For 10 crystals of space group Pmmn, band gap and lattice parameter a were calculated with rev-vdW-DF2 using VASP 6.6.1. The results are tabulated below.

```
crystal  band gap (eV)  a (Å)
AlClO             5.66  3.160
BiSBr             1.39  4.135
Sb2O3             1.21  3.382
MoTeSe            0.73  3.419
Sn2PbO3           0.59  3.948
NiSBr             0.00  3.368
FeClO             0.00  3.256
CuTe              0.00  3.205
RhSBr             0.00  3.567
WTeO6             0.00  3.776
```

The band gap varies without clear regard to the lattice parameter a.